Below are the maximum shift of a host atom and defect formation energy of 10 point defects in crystals that contain tantalum. All values were calculated with MACE-MPA-0 using MACE.

```
crystal         crystal structure                                       defect  max. shift of a host atom (Å)  defect formation energy (eV)
TaNb2AlW4                  P4/mmm           Ta-on-W antisite, cell of 32 atoms                            0.0                          -0.2
Ta3Nb2C5                     C2/m          Ta-on-Nb antisite, cell of 30 atoms                            0.0                          -0.2
Ta2AlCu                      Pmmm          Ta-on-Cu antisite, cell of 32 atoms                            0.1                           0.4
Sr3TaAl3Si2O14               P321             O interstitial, cell of 47 atoms                            1.0                           1.2
Ta5Si3                   P6_3/mcm   Ta vacancy (8-fold site), cell of 31 atoms                            0.1                           1.5
Ta2Ag                        Cmmm  Ta vacancy (14-fold site), cell of 35 atoms                            0.2                           2.0
TaP2                       I4/mmm             B interstitial, cell of 28 atoms                            0.2                           2.5
TaNb2N3                     P-6m2             C interstitial, cell of 25 atoms                            0.9                           4.5
Sr2TaGaO6                    I4/m    O vacancy (6-fold site), cell of 29 atoms                            0.6                           6.0
TaNbO5                       C2/m                 Nb vacancy, cell of 27 atoms                            3.1                          12.1
```

The 3 crystals that contain oxygen have a mean defect formation energy of 6.4 eV, compared with 1.5 eV for the rest. Where the maximum shift of a host atom is larger, the defect formation energy is usually higher too. A case that breaks the pattern is the O interstitial in Sr3TaAl3Si2O14 next to the B interstitial in TaP2. Its maximum shift of a host atom is larger, 1.0 Å compared with 0.2 Å, and still its defect formation energy is lower, 1.2 eV compared with 2.5 eV. For these defects, which are neutral, the energies assume atoms are exchanged with the pure elements.